### Table of maximum atomic spin moment and mean nearest-neighbour distance for crystals that contain selenium

For 10 crystals that contain selenium, the maximum atomic spin moment and mean nearest-neighbour distance given below were calculated with rev-vdW-DF2 using VASP. Mean atomic masses derive from the formulas, not from the calculations.

```
crystal,max. spin moment of an atom (μB),mean nearest-neighbour distance (Å),mean atomic mass (u)
CuSe2O5 (C2/c),0.57,1.7583,37.7
Fe3Se2S (P4/nmm),0.09,2.2285,59.6
NiPSe3 (C2/m),0.88,2.2922,65.3
FeSe (zinc blende),0.62,2.2727,67.4
CrTeSe (P3m1),2.58,2.5445,86.2
ReSnSe2S2 (P3m1),0.81,2.5390,87.8
VPtSe4 (P-3m1),1.38,2.5249,93.7
CrTl2Fe3Se4 (P-4m2),1.54,2.5513,94.4
Eu2ZnSe3 (I4/mmm),6.49,2.9287,101.0
VMoTe3Se (P-3m1),0.79,2.6531,101.4
```

The maximum atomic spin moment ranges from 0.09 μB for Fe3Se2S to 6.49 μB for Eu2ZnSe3. Crystals with a larger maximum atomic spin moment generally have a larger mean nearest-neighbour distance. Although the maximum atomic spin moment of VPtSe4 is larger than that of VMoTe3Se (1.38 μB against 0.79 μB), its mean nearest-neighbour distance is smaller (2.5249 Å against 2.6531 Å).